Calculated change in volume per atom and distance to the site's neighbours across point defects in crystals that contain indium

Listed below are 14 point defects in crystals that contain indium, each with its change in volume per atom and distance to the site's neighbours as calculated with PBEsol in the unnamed code.

\begin{tabular}{lrrrr}
\hline
crystal & crystal structure & defect & change in volume (\%) & mean distance to neighbours (Å) \\
\hline
In2GeTe & I-42d & As-doped, cell of 32 atoms & 0.6 & 2.67 \\
AlInFe2Co4 & R-3m & 12.5\% Cr & 0.0 & 2.66 \\
InNi & P6/mmm & Ag-doped, cell of 36 atoms & -0.3 & 2.61 \\
Zr3AlIn2 & P4/mmm & Sn-doped, cell of 24 atoms & 1.0 & 3.02 \\
AlGa2InSbAs3 & Cm & Ge-doped, cell of 32 atoms & -0.5 & 2.52 \\
ScInN2 & C2/m & C-doped, cell of 32 atoms & 0.7 & 2.29 \\
InPt7 & Fm-3m & Sn-doped, cell of 32 atoms & 0.2 & 2.80 \\
Sc2InN3 & P-3m1 & Mg-doped, cell of 48 atoms & -0.7 & 2.29 \\
InCdAgSe3 & Cm & Al-doped, cell of 36 atoms & -0.7 & 2.44 \\
In2Ag2Se3S & C2 & Zn-doped, cell of 32 atoms & -1.9 & 2.42 \\
Al3In & I4/mmm & Pb-doped, cell of 36 atoms & 1.1 & 3.05 \\
In2AsP & P3m1 & 8.33\% Si & -0.4 & 2.56 \\
InAs & wurtzite & 6.25\% Si & -0.6 & 2.56 \\
In6SbP5 & Cm & Sn-doped, cell of 36 atoms & 1.6 & 2.73 \\
\hline
\end{tabular}

For the 4 crystals that contain aluminium, the distance to the site's neighbours averages 2.81 Å, whereas the other crystals average 2.54 Å. In general, a larger change in volume per atom goes together with a larger distance to the site's neighbours, though not in every case. One exception is C-doped ScInN2: its change in volume per atom is larger than that of In2AsP with 8.33% Si (0.7 % against −0.4 %), yet its distance to the site's neighbours, 2.29 Å, is smaller than that of In2AsP with 8.33% Si, 2.56 Å.